# Comparing crystals that contain hafnium by mean nearest-neighbour distance and minimum direct gap

Using VASP and revPBE, we calculated the mean nearest-neighbour distance and minimum direct gap for 11 crystals that contain hafnium, and the table shows the results. The mean atomic mass is simply worked out from the formula, not calculated like the other properties.

```
crystal	structure	mean nearest-neighbour distance (Å)	minimum direct gap (eV)	mean atomic mass (u)
Sr2HfPbO6	Fm-3m	2.263	2.127	66
Sr2ZrHfO6	Fm-3m	2.258	3.502	54
Sr2HfSnO6	Fm-3m	2.245	3.651	57
HfO2	fluorite	2.207	3.837	70
KLaHf2O6	Amm2	2.199	3.856	63
KHf2BiO6	Amm2	2.155	3.825	70
Sr2HfGeO6	Fm-3m	2.128	4.016	52
KScHf2O6	Amm2	2.103	3.594	54
HfO2	P2_1/c	2.088	4.150	70
HfO2	Pca2_1	2.074	4.601	70
HfO2	P4_2/nmc	2.066	4.787	70
```

- Here mean nearest-neighbour distance and minimum direct gap pull in opposite directions. Where the mean nearest-neighbour distance is larger, the minimum direct gap is usually smaller.
- Compare HfO2 (fluorite) with KScHf2O6. HfO2 (fluorite) has a larger mean nearest-neighbour distance, 2.207 Å against 2.103 Å, and still its minimum direct gap, at 3.837 eV, is larger than that of KScHf2O6, at 3.594 eV.
- HfO2 (P4_2/nmc) has the largest minimum direct gap in the table, at 4.787 eV, and Sr2HfPbO6 the smallest, at 2.127 eV.
- Split the table in two. The 4 crystals that contain strontium average 3.324 eV in minimum direct gap, the others 4.093 eV.